The table lists substitution energy, distance to the site's neighbours and maximum gap near the Fermi level for 11 point defects in crystals that contain lead. All values were calculated with PBEsol in the unnamed plane-wave code.

```
crystal     crystal structure                      defect  substitution energy (eV)  mean distance to neighbours (Å)  max. gap near the Fermi level (eV)
MoPbO4                 I4_1/a   W-doped, cell of 24 atoms                     −0.58                             1.79                               2.597
PbTiO3                   P4mm  Hf-doped, cell of 40 atoms                     −2.58                             2.24                               2.343
CaMo2PbO8                 I-4  Nb-doped, cell of 24 atoms                     −0.37                             1.87                               2.001
ScTaPb2O6                Amm2  Cu-doped, cell of 40 atoms                      2.87                             2.01                               1.744
PbTe                rock salt  Mg-doped, cell of 32 atoms                     −0.66                             3.07                               0.636
SnPb3O6                   R-3  Bi-doped, cell of 40 atoms                      2.23                             2.15                               0.458
CuPb2TeO6                I4/m   P-doped, cell of 50 atoms                      4.02                             2.31                               0.333
SnPb4Se5                 R-3m  In-doped, cell of 30 atoms                      0.44                             2.93                               0.306
Pb5Te3Se2                R-3m  In-doped, cell of 30 atoms                      0.55                             3.00                               0.240
PbSe                rock salt  Ru-doped, cell of 54 atoms                      2.72                             2.56                               0.225
SnPb5Te4S2                 Pm  Na-doped, cell of 24 atoms                     −0.53                             3.09                               0.211
```

Na-doped SnPb5Te4S2 has the largest distance to the site's neighbours in the table, at 3.09 Å. W-doped MoPbO4 has the smallest, at 1.79 Å. A larger distance to the site's neighbours tends to go with a smaller maximum gap near the Fermi level. This is a tendency, not a strict rule. Compare Mg-doped PbTe with Ru-doped PbSe. The distance to the site's neighbours is 3.07 Å for Mg-doped PbTe and 2.56 Å for Ru-doped PbSe. The maximum gap near the Fermi level is 0.636 eV for Mg-doped PbTe and 0.225 eV for Ru-doped PbSe, so Mg-doped PbTe has the larger maximum gap near the Fermi level despite its larger distance to the site's neighbours.

Only neutral defects are considered. The reference for exchanged atoms is the pure elements.